This table contains calculated work function, density of states near the Fermi level and maximum atomic spin moment for 6 films with (11-20) faces that contain cobalt. Method: LDA. Program: GPAW 26.7.0. The calculations used structures previously relaxed with PBE.

```
crystal          crystal structure                    film  work function (eV)  DOS within 0.2 eV of the Fermi level (states/eV per atom)  max. spin moment of an atom (μB)
CoAg(11-20)                      –  8 Å, Ag at the surface               4.524                                                       1.26                             1.815
Co3Ag2Ru(11-20)                  –  8 Å, Ru at the surface               4.600                                                       1.38                             1.914
FeCo(11-20)                   R-3m                   7.6 Å               3.772                                                       1.29                             2.801
Co3Ag2Rh(11-20)                  –  8 Å, Rh at the surface               4.841                                                       1.39                             1.937
Co3Ag2Pd(11-20)                  –  8 Å, Pd at the surface               4.835                                                       1.25                             1.905
AlCo(11-20)                   R-3m                   5.4 Å               4.350                                                       1.05                             0.983
```

Where the density of states near the Fermi level is higher, the maximum atomic spin moment is mostly larger as well. The tendency does not hold in every case. Compare CoAg(11-20) and Co3Ag2Pd(11-20): the former has the higher density of states near the Fermi level (1.26 states/eV per atom against 1.25 states/eV per atom), but its maximum atomic spin moment is smaller (1.815 μB against 1.905 μB).